On the density of states near the Fermi level, mean nearest-neighbour distance and surface energy of films with (001) faces

Calculations with r2SCAN in the unnamed code yield the density of states near the Fermi level, mean nearest-neighbour distance and surface energy of 12 films with (001) faces, which the table collects.

```json
[
  {"crystal": "ThB12(001)", "crystal structure": "Fm-3m", "film": "11.3 Å", "DOS within 0.2 eV of the Fermi level (states/eV per atom)": 0.275, "mean nearest-neighbour distance (Å)": 1.7849, "surface energy (J/m²)": 3.63},
  {"crystal": "Cu(001)", "crystal structure": "fcc", "film": "14.3 Å", "DOS within 0.2 eV of the Fermi level (states/eV per atom)": 0.304, "mean nearest-neighbour distance (Å)": 2.5089, "surface energy (J/m²)": 1.76},
  {"crystal": "Cu2AgSn(001)", "crystal structure": "Cmcm", "film": "11.0 Å", "DOS within 0.2 eV of the Fermi level (states/eV per atom)": 0.336, "mean nearest-neighbour distance (Å)": 2.6850, "surface energy (J/m²)": 0.88},
  {"crystal": "NbC(001)", "crystal structure": "rock salt", "film": "4.5 Å", "DOS within 0.2 eV of the Fermi level (states/eV per atom)": 0.338, "mean nearest-neighbour distance (Å)": 2.1286, "surface energy (J/m²)": 1.65},
  {"crystal": "BaPt4Si4(001)", "crystal structure": "I4/m", "film": "9.2 Å", "DOS within 0.2 eV of the Fermi level (states/eV per atom)": 0.343, "mean nearest-neighbour distance (Å)": 2.4847, "surface energy (J/m²)": 1.09},
  {"crystal": "HfVN2(001)", "crystal structure": "Pmmn", "film": "15.3 Å", "DOS within 0.2 eV of the Fermi level (states/eV per atom)": 0.473, "mean nearest-neighbour distance (Å)": 2.1233, "surface energy (J/m²)": 2.56},
  {"crystal": "Ti2MoSi6(001)", "crystal structure": "C222", "film": "19.4 Å", "DOS within 0.2 eV of the Fermi level (states/eV per atom)": 0.485, "mean nearest-neighbour distance (Å)": 2.5412, "surface energy (J/m²)": 2.07},
  {"crystal": "NiPdSi2(001)", "crystal structure": "P2_1/m", "film": "5.9 Å", "DOS within 0.2 eV of the Fermi level (states/eV per atom)": 0.500, "mean nearest-neighbour distance (Å)": 2.3024, "surface energy (J/m²)": 1.79},
  {"crystal": "CuPSe(001)", "crystal structure": "Pnma", "film": "8.0 Å", "DOS within 0.2 eV of the Fermi level (states/eV per atom)": 0.554, "mean nearest-neighbour distance (Å)": 2.2042, "surface energy (J/m²)": 1.10},
  {"crystal": "FeNi(001)", "crystal structure": "Pmma", "film": "8.6 Å", "DOS within 0.2 eV of the Fermi level (states/eV per atom)": 0.589, "mean nearest-neighbour distance (Å)": 2.4313, "surface energy (J/m²)": 2.10},
  {"crystal": "CsSeO4(001)", "crystal structure": "I4_1/amd", "film": "14.6 Å", "DOS within 0.2 eV of the Fermi level (states/eV per atom)": 1.371, "mean nearest-neighbour distance (Å)": 1.8860, "surface energy (J/m²)": 0.13},
  {"crystal": "Ti(001)", "crystal structure": "fcc", "film": "14.2 Å", "DOS within 0.2 eV of the Fermi level (states/eV per atom)": 1.837, "mean nearest-neighbour distance (Å)": 2.8263, "surface energy (J/m²)": 1.77}
]
```

- Of the crystals in the table, Ti(001) has the highest density of states near the Fermi level, 1.837 states/eV per atom, and ThB12(001) the lowest density of states near the Fermi level, 0.275 states/eV per atom.
- In this table, the density of states near the Fermi level and the mean nearest-neighbour distance are not related in any clear way.
- A nearly equal density of states near the Fermi level, 0.336 states/eV per atom for Cu2AgSn(001) and 0.338 states/eV per atom for NbC(001), does not mean a similar mean nearest-neighbour distance. The values are 2.6850 Å and 2.1286 Å.